Each of the 7 films that contain gallium in the table was calculated with HSE06 in VASP, and the rows give the resulting mean nearest-neighbour distance and electron affinity.

```
crystal           crystal structure    film  mean nearest-neighbour distance (Å)  electron affinity (eV)
ScGaN2(10-10)                  R-3m   4.5 Å                               1.9216                   2.557
GaBN2(11-20)                   P3m1   5.7 Å                               1.5498                   2.695
GaSiO3(11-20)                 P-31m   9.4 Å                               1.7562                   3.428
Al4GaAsP4(010)                   Cm   3.9 Å                               2.2958                   3.494
Ga4CdSb4S(11-20)                R3m   8.6 Å                               2.5587                   3.657
Ga2In3P5(100)                 I-4m2   8.0 Å                               2.4337                   3.729
AlGa2As2P(010)                 Imm2  17.8 Å                               2.3926                   4.036
```

In most pairs of crystals, the one with the larger mean nearest-neighbour distance also has the larger electron affinity. Ga4CdSb4S(11-20) and AlGa2As2P(010) go against this tendency: Ga4CdSb4S(11-20) has the larger mean nearest-neighbour distance (2.5587 Å against 2.3926 Å), yet its electron affinity is smaller, 3.657 eV against 4.036 eV. No crystal here exceeds AlGa2As2P(010) in electron affinity, which reaches 4.036 eV, and none falls below ScGaN2(10-10), which comes to 2.557 eV.